## Elastic constant C12 and minimum optical phonon frequency of crystals of space group P-43m

We calculated the elastic constant C12 and minimum optical phonon frequency of 12 crystals of space group P-43m. The method was PET-OMAD-S. The calculations ran in UPET. The mean atomic mass was not calculated. It is taken from the formula.

```
crystal    mean atomic mass (u)  C12 (GPa)  min. optical phonon at Γ (cm⁻¹)
In7Au4Sn                 142.53         59                               43
Mg3Cu3Bi4                109.95         45                              -43
Ta4GeC3                  104.06        148                               77
TaCu3Se4                  85.93         17                               72
Rb4TiSe4                  78.40          8                               32
Ta3SiC4                   77.37        184                              129
Cd3Cu3P4                  65.18         75                               22
Ga4As3N                   64.71         61                               86
HfNb3C4                   63.16        166                              127
GaAl3As4                  56.29         50                               77
Zn3Cu3P4                  51.07         80                               61
HfTi3C4                   46.27        139                              149
```

No crystal in the table has an elastic constant C12 above that of Ta3SiC4, which is 184 GPa. No crystal has one below that of Rb4TiSe4, which is 8 GPa. As a rule, a higher minimum optical phonon frequency goes with a higher elastic constant C12 in this table. An exception is TaCu3Se4. Its minimum optical phonon frequency of 72 cm⁻¹ is higher than the 22 cm⁻¹ of Cd3Cu3P4. Its elastic constant C12 of 17 GPa is lower than the 75 GPa of Cd3Cu3P4. Group the crystals by whether they contain carbon. There are 4 that do, with a mean elastic constant C12 of 159 GPa. The others have a mean elastic constant C12 of 49 GPa.

Check the phonon table for negative frequencies. Each one stands for an imaginary frequency. Their presence means that this form of the structure is not stable.